### Computed band gaps for crystals of space group Pm that contain oxygen

We calculated the band gaps of 9 crystals of space group Pm that contain oxygen with AM05, using Quantum ESPRESSO. The results are given in the table. The crystal structures had been relaxed beforehand with PBEsol. The mean atomic mass needs no calculation. It follows from the formula.

| crystal | band gap (eV) | mean atomic mass (u) |
|---|---|---|
| BeSiCO | 0.0 | 16.3 |
| CdSiH2O4 | 2.2 | 25.8 |
| MgZnO2 | 1.6 | 30.4 |
| TiNbV2O8 | 0.0 | 30.9 |
| K2IClO6 | 3.8 | 33.7 |
| HgSiH2O4 | 0.8 | 36.8 |
| Ta2NbSbO10 | 1.9 | 52.6 |
| Ta3VO10 | 1.5 | 53.8 |
| MgHg3O4 | 0.0 | 86.3 |

Across the table, the band gap does not predict the mean atomic mass in any clear way.

Whether every crystal here can be made is not shown by calculations of this kind. Some of them exist only on paper.